# Calculated values of elastic constant C33 and effective electron mass for crystals of space group R-3m that contain nitrogen

The following table reports calculated elastic constant C33 and effective electron mass for 12 crystals of space group R-3m that contain nitrogen, obtained with PBEsol in VASP 6.6.1.

```
crystal,C33 (GPa),electron mass (mₑ)
YSc2InN4,368.75,0.38
MgCN2,387.11,0.94
Sr2BIN2,72.74,0.37
Sr2NCl,92.74,0.53
Ba2NCl,83.29,0.56
NaTaN2,201.84,0.59
Zr3Sn3N8,312.84,0.53
SrCN2,147.69,0.58
RbN3,39.11,0.97
Sc2GaInN4,388.17,0.59
Ge3Sn3N8,428.60,0.13
CaCN2,211.06,0.60
```

The highest elastic constant C33 in the table belongs to Ge3Sn3N8 (428.60 GPa) and the lowest elastic constant C33 to RbN3 (39.11 GPa). Within this set, the elastic constant C33 and the effective electron mass show no clear relation to each other.